**Comparison of sheets that contain selenium by electron affinity and minimum direct gap**

The 7 sheets that contain selenium in the table were treated with r2SCAN+D3(BJ)-ATM in the unnamed code, and their electron affinity and minimum direct gap are given as calculated. All structures were first relaxed with PBE+D3(BJ) and then used for these calculations.

```
crystal             form  electron affinity (eV)  minimum direct gap (eV)
BiSbTe2Se       2 layers                   4.374                     0.67
ZrHf2Se6        2 layers                   5.128                     0.81
Hf3Se5S         2 layers                   5.066                     0.99
Sb2Se3      single layer                   4.285                     1.09
Hf4PtSe2S8  single layer                   5.040                     1.21
Sn3Se2S4        2 layers                   5.238                     1.50
GaInSe2         2 layers                   4.221                     1.64
```

The minimum direct gap and the electron affinity show no clear relation in this table. The smallest minimum direct gap, 0.67 eV, belongs to BiSbTe2Se, and the largest, 1.64 eV, to GaInSe2.